Mean nearest-neighbour distance and density of states at the Fermi level for crystals that contain cadmium

We calculated the mean nearest-neighbour distance and density of states at the Fermi level of 9 crystals that contain cadmium. The method was rev-vdW-DF2, and the program was VASP 6.6.1. The results are in the table. The mean atomic mass was not a result of the calculations. It followed from the formula.

| crystal | structure | mean atomic mass (u) | mean nearest-neighbour distance (Å) | DOS at the Fermi level (states/eV per atom) |
|---|---|---|---|---|
| InCd | WC type | 113.6 | 3.2394 | 0.47 |
| InCd | R-3m | 113.6 | 3.2195 | 0.42 |
| InCd | CsCl type | 113.6 | 3.1958 | 0.46 |
| InCd | Cmmm | 113.6 | 3.1945 | 0.42 |
| CdGeTe2 | I4/mcm | 110.1 | 2.9167 | 0.42 |
| CdGeSe2 | I4/mcm | 85.7 | 2.7849 | 0.44 |
| Cd2Ge2Te2SeS | Pm | 92.0 | 2.7462 | 0.15 |
| CdGeS2 | I4/mcm | 62.3 | 2.4495 | 0.36 |
| ZnCdO2 | P4/mmm | 52.4 | 2.1217 | 0.10 |

We saw a tendency in the table. Where the mean nearest-neighbour distance was larger, the density of states at the Fermi level was mostly higher too. InCd (R-3m) went against this. Its mean nearest-neighbour distance was larger than that of CdGeSe2 (3.2195 Å against 2.7849 Å). Yet its density of states at the Fermi level was lower: 0.42 states/eV per atom against 0.44 states/eV per atom. The mean density of states at the Fermi level was 0.44 states/eV per atom for the 4 crystals that contain indium. It was 0.29 states/eV per atom for all other crystals.